Calculated formation energy, Fermi velocity and density of crystals that contain silicon

The table below lists the formation energy, Fermi velocity and density of 9 crystals that contain silicon, all calculated with PBEsol in VASP.

\begin{tabular}{lrrrr}
\hline
crystal & structure & formation energy (eV/atom) & mean Fermi velocity (×10⁵ m/s) & density (g/cm³) \\
\hline
NaSi & CsCl type & 0.46 & 11.3 & 2.17 \\
Hf2SiC & P4/mmm & -0.41 & 4.6 & 10.70 \\
CoSi & P4/mmm & -0.54 & 3.8 & 6.93 \\
TiMoSi2 & R-3m & -0.18 & 3.5 & 5.35 \\
TaSiGe2 & P-4m2 & 0.70 & 3.4 & 6.40 \\
MnMo2Si & Heusler & -0.11 & 3.3 & 8.45 \\
CdSiCO & P3m1 & 0.27 & 3.1 & 5.04 \\
LaMnSi2 & P4/mmm & -0.36 & 2.9 & 6.54 \\
TiVSi2 & R-3m & -0.27 & 2.8 & 4.29 \\
\hline
\end{tabular}

The highest Fermi velocity in the table belongs to NaSi (11.3 ×10⁵ m/s), the lowest to TiVSi2 (2.8 ×10⁵ m/s). Between the Fermi velocity and the density there is no clear relation in this table.